# Computed mean nearest-neighbour distance and surface energy for films that contain aluminium

We calculate the mean nearest-neighbour distance and surface energy of 8 films that contain aluminium with SevenNet-0+D3(BJ), using SevenNet, and collect the values in the table below.

| crystal | crystal structure | film | mean nearest-neighbour distance (Å) | surface energy (J/m²) |
|---|---|---|---|---|
| AlN(10-10) | wurtzite | 8.1 Å | 1.8193 | 2.5 |
| AlAs(10-10) | wurtzite | 10.4 Å | 2.4237 | 0.8 |
| AlGaO3(11-20) | R3c | 4.9 Å | 1.8401 | 1.8 |
| GaAlP2(11-20) | P3m1 | 7.7 Å | 2.3329 | 1.0 |
| AlGa2N3(11-20) | P3m1 | 6.3 Å | 1.8646 | 2.2 |
| TaAlO4(010) | Pbcn | 5.6 Å | 1.8062 | 1.1 |
| Al2GaAsP2(010) | Imm2 | 7.8 Å | 2.3457 | 1.0 |
| AlGaInP3(010) | Cm | 5.9 Å | 2.3671 | 0.9 |

Where the mean nearest-neighbour distance is larger, the surface energy is mostly lower. AlGa2N3(11-20) departs from this tendency: its mean nearest-neighbour distance is larger than that of TaAlO4(010) (1.8646 Å against 1.8062 Å), yet its surface energy is higher (2.2 J/m² against 1.1 J/m²). For the 3 crystals that contain phosphorus, the mean surface energy comes to 1.0 J/m². The remaining crystals average 1.7 J/m². AlAs(10-10) marks the lower end of the surface energy values with 0.8 J/m², and AlN(10-10) the upper end with 2.5 J/m². A close match in mean nearest-neighbour distance (1.8193 Å for AlN(10-10), 1.8401 Å for AlGaO3(11-20)) comes with a clear difference in surface energy (2.5 J/m² for AlN(10-10), 1.8 J/m² for AlGaO3(11-20)).